### Crystals of space group Fm-3m that contain molybdenum: heat capacity at 300 K and lattice parameter a

Here are 10 crystals of space group Fm-3m that contain molybdenum, and for each one we've got the heat capacity at 300 K and lattice parameter a, computed with PET-OMAD-S using UPET.

```
crystal  isobaric heat capacity at 300 K (J/(K·mol of atoms))  a (Å)
Ta3Mo                                                   24.39  6.471
Nb3Mo                                                   23.96  6.463
TaMo3                                                   23.50  6.323
NbMo3                                                   23.35  6.321
W3Mo                                                    23.82  6.298
WMo3                                                    23.54  6.273
VMo3                                                    23.07  6.173
CrMo3                                                   23.25  6.125
V3Mo                                                    23.37  5.996
Cr3Mo                                                   22.69  5.807
```

Ta3Mo has the largest lattice parameter a here, 6.471 Å. At the other end is Cr3Mo, with 5.807 Å. In most cases, a crystal with a higher heat capacity at 300 K also has a larger lattice parameter a. W3Mo and TaMo3 don't follow the trend. The heat capacity at 300 K of W3Mo is 23.82 J/(K·mol of atoms), that of TaMo3 23.50 J/(K·mol of atoms), yet W3Mo has the smaller lattice parameter a: 6.298 Å against 6.323 Å. Here's a clean series where only one element changes down the group: VMo3 6.173 Å, NbMo3 6.321 Å, TaMo3 6.323 Å. Lattice parameter a climbs at each step.